Crystals that contain titanium: minimum direct gaps

This page collects 12 crystals that contain titanium together with their minimum direct gaps, which we calculated with RPBE using Quantum ESPRESSO. Before these calculations, all structures were relaxed with r2SCAN. Unlike the other columns, the mean atomic mass comes straight from the formula rather than from the calculations. Calculations of this kind do not tell us whether all of these crystals can actually be made, and some of them exist only on paper.

| crystal | minimum direct gap (eV) | mean atomic mass (u) |
|---|---|---|
| TiO2 (Pbcn) | 2.697 | 26.6 |
| NaLaHfTiO6 (F-43m) | 2.543 | 48.4 |
| KLaHfTiO6 (F-43m) | 2.498 | 50.0 |
| Ba2TiSnO6 (P4/mmm) | 2.135 | 53.7 |
| TiGeO4 (P-42_1m) | 1.600 | 30.7 |
| Ba2ZrTiO6 (Fm-3m) | 2.422 | 51.0 |
| LaTiNO2 (Pmma) | 0.868 | 46.6 |
| HfTiSi2O8 (P2) | 2.803 | 34.2 |
| Y2Ti2O7 (Fd-3m) | 2.898 | 35.0 |
| LiLaHfTiO6 (F-43m) | 2.557 | 46.8 |
| Hf3TiO8 (I-42m) | 3.597 | 59.3 |
| ZrHfTi2O8 (C222) | 2.300 | 41.1 |

Of all the crystals in the table, Hf3TiO8 has the largest minimum direct gap at 3.597 eV, while LaTiNO2 has the smallest at 0.868 eV. We could not find any clear connection between the mean atomic mass and the minimum direct gap in these crystals. A clean trend appears in the series LiLaHfTiO6 2.557 eV, NaLaHfTiO6 2.543 eV, KLaHfTiO6 2.498 eV: as one element is exchanged for the next one down its group, the minimum direct gap goes down at each step.